Crystals of 5 elements: Poisson's ratio, shear modulus, formation energy and longitudinal speed of sound

For each of 17 crystals of 5 elements the table gives Poisson's ratio, shear modulus, formation energy and longitudinal speed of sound from PBEsol calculations run in VASP.

<table>
<tr><th>crystal</th><th>Poisson's ratio</th><th>shear modulus (GPa)</th><th>formation energy (eV/atom)</th><th>longitudinal speed of sound (km/s)</th></tr>
<tr><td>ScNbSiGeO8 (I-4m2)</td><td>0.31</td><td>93.6</td><td>-2.7018</td><td>8.49</td></tr>
<tr><td>BaSrNiMoO6 (F-43m)</td><td>0.29</td><td>76.3</td><td>-2.3235</td><td>6.31</td></tr>
<tr><td>KBaNbPbO6 (F-43m)</td><td>0.26</td><td>81.8</td><td>-2.2358</td><td>6.16</td></tr>
<tr><td>Zn2AlGa2InO8 (C2/m)</td><td>0.30</td><td>79.8</td><td>-1.9934</td><td>6.88</td></tr>
<tr><td>Mg2ZnCdSO3 (Pm)</td><td>0.37</td><td>27.7</td><td>-1.7181</td><td>5.63</td></tr>
<tr><td>Mg3CdTeSeS2 (Pmm2)</td><td>0.36</td><td>15.2</td><td>-1.0078</td><td>4.42</td></tr>
<tr><td>ZrSi3GeSnN8 (R3m)</td><td>0.26</td><td>126.0</td><td>-0.7074</td><td>8.39</td></tr>
<tr><td>Rb4KNaAu2O2 (P4/mmm)</td><td>0.26</td><td>11.6</td><td>-0.6697</td><td>2.76</td></tr>
<tr><td>Cd3HgTe2SeS (Cm)</td><td>0.36</td><td>14.2</td><td>-0.3769</td><td>3.28</td></tr>
<tr><td>AlIn2Si3C3N3 (P31m)</td><td>0.25</td><td>113.1</td><td>-0.3744</td><td>8.26</td></tr>
<tr><td>GaAgHg2SeS3 (Cm)</td><td>0.37</td><td>17.6</td><td>-0.3318</td><td>3.61</td></tr>
<tr><td>AlGaIn2As2P2 (Fmm2)</td><td>0.28</td><td>35.7</td><td>-0.2922</td><td>5.00</td></tr>
<tr><td>Al2In2SbAsP2 (Pm)</td><td>0.29</td><td>31.6</td><td>-0.2350</td><td>4.90</td></tr>
<tr><td>Mg2Ge2SbAs2P (C2)</td><td>0.32</td><td>23.4</td><td>-0.1859</td><td>4.62</td></tr>
<tr><td>In2CdSnAs2P2 (Fmm2)</td><td>0.30</td><td>27.8</td><td>-0.1371</td><td>4.30</td></tr>
<tr><td>Cd2GeSnAsP3 (P1)</td><td>0.29</td><td>31.2</td><td>-0.0770</td><td>4.64</td></tr>
<tr><td>AlGaIn2Bi2As2 (Pmm2)</td><td>0.30</td><td>22.1</td><td>-0.0455</td><td>3.53</td></tr>
</table>

The shear modulus is highest for ZrSi3GeSnN8 (126.0 GPa) and lowest for Rb4KNaAu2O2 (11.6 GPa). In this table, a higher longitudinal speed of sound usually comes with a higher shear modulus. An exception: Mg2ZnCdSO3 has a higher longitudinal speed of sound than Al2In2SbAsP2 (5.63 km/s against 4.90 km/s), yet its shear modulus is lower (27.7 GPa against 31.6 GPa). Crystals that contain silicon (3 in the table) average 110.9 GPa in shear modulus, while the others average 35.4 GPa.